Density, longitudinal speed of sound and Debye temperature of crystals of two elements

We used VASP 6.6.1 with SOGGA to calculate the density, longitudinal speed of sound and Debye temperature of 10 crystals of two elements, and the table summarizes what came out.

```
crystal  structure  density (g/cm³)  longitudinal speed of sound (km/s)  elastic Debye temperature (K)
PtPb2     fluorite           13.622                               2.850                          129.5
HgSe      wurtzite            8.100                               2.966                          143.6
HgS       wurtzite            7.669                               3.278                          163.2
MnSe     NiAs type            6.592                               3.757                          291.1
InAs     rock salt            7.083                               4.028                          240.0
InP      rock salt            6.047                               4.846                          312.4
HfSe     NiAs type           11.607                               4.868                          362.2
NiSe     NiAs type            7.866                               4.905                          284.8
Nb3W         Fm-3m           11.431                               5.041                          284.2
ZrSe     NiAs type            7.409                               5.802                          420.4
```

On the whole, crystals with a higher Debye temperature also tend to have a higher longitudinal speed of sound, although the trend is not without exceptions. A counterexample is InP, whose Debye temperature (312.4 K) is higher than that of Nb3W (284.2 K) but whose longitudinal speed of sound (4.846 km/s) is lower than the value for Nb3W (5.041 km/s). Across the table, the Debye temperature ranges from 129.5 K for PtPb2 to 420.4 K for ZrSe.